## Results on bulk modulus, Young's modulus and mean nearest-neighbour distance for crystals of space group R3m

Listed below are the bulk modulus, Young's modulus and mean nearest-neighbour distance of 16 crystals of space group R3m. All values are calculated, with PET-OMAD-S as the method and UPET as the program.

| crystal | bulk modulus (GPa) | Young's modulus (GPa) | mean nearest-neighbour distance (Å) |
|---|---|---|---|
| Zr2Nb2VN5 | 258.87 | 315.6 | 2.17 |
| Ta4B3 | 220.20 | 195.1 | 2.24 |
| Mg4SiSn3N8 | 128.13 | 162.1 | 1.94 |
| ZnGeSeC | 101.66 | 147.8 | 2.12 |
| Si7Sn3 | 67.06 | 81.2 | 2.42 |
| Ga7SbAs6 | 59.67 | 89.2 | 2.46 |
| MgHgSe2 | 47.31 | 34.8 | 2.60 |
| MgPb4TeSe4 | 47.10 | 58.4 | 2.97 |
| AlIn4Sb4As | 46.74 | 60.0 | 2.72 |
| MgSe | 45.95 | 29.3 | 2.57 |
| TaZnSb2 | 44.47 | 4.9 | 2.63 |
| CdSnSb2 | 41.21 | 37.6 | 2.78 |
| CdSnSe2 | 39.99 | 34.4 | 2.69 |
| Ge4TeSe3 | 37.84 | 58.0 | 2.65 |
| NbAg3TeS3 | 27.29 | 34.8 | 2.43 |
| Li3NbTe3S | 8.98 | 11.6 | 2.45 |

The values of bulk modulus are bounded by those of Zr2Nb2VN5 and Li3NbTe3S, at 258.87 GPa and 8.98 GPa respectively. A higher Young's modulus is, for the most part, accompanied by a higher bulk modulus. One departure from the trend concerns Ge4TeSe3 and MgSe. With a Young's modulus of 58.0 GPa, Ge4TeSe3 lies above MgSe at 29.3 GPa, but its bulk modulus, 37.84 GPa, is lower than that of MgSe, 45.95 GPa. Taking separately the 4 crystals that contain tellurium, one obtains a mean bulk modulus of 30.30 GPa. The other crystals give a mean of 91.77 GPa.